Here are 13 crystals of three elements with their minimum direct gaps. None of these numbers were measured. They come from PW91 calculations run in Elk. The structures themselves were not relaxed here. That was done before, with PBE. One column needs no calculation. The mean atomic mass comes straight from the formula.

```
crystal	minimum direct gap (eV)	mean atomic mass (u)
Al2GaSb3 (P3m1)	0.34	81.5
BaLiAs (P-6m2)	0.63	73.1
AlBP2 (P3m1)	1.21	24.9
AlInP2 (R3m)	1.40	50.9
PbTiO3 (cubic perovskite)	1.66	60.6
TiPtSi (half-Heusler)	1.72	90.3
ZrPtSi (half-Heusler)	1.87	104.8
HfPtSi (half-Heusler)	2.12	133.9
BaTiO3 (P4mm)	2.35	46.6
RbTaO3 (Amm2)	3.09	62.9
ZrHfO4 (P4/mmm)	3.34	55.6
BaZrO3 (cubic perovskite)	3.40	55.3
Na4LiBr5 (I4/mmm)	4.06	49.8
```

The minimum direct gap ranges from 0.34 eV for Al2GaSb3 up to 4.06 eV for Na4LiBr5. Does the mean atomic mass follow the minimum direct gap here? Not in any clear way. On average, the minimum direct gap is 0.98 eV for the 3 crystals that contain aluminium, and 2.42 eV for the others. Look at TiPtSi 1.72 eV, ZrPtSi 1.87 eV, HfPtSi 2.12 eV. Only one element changes, down a single group, and the minimum direct gap goes up every time.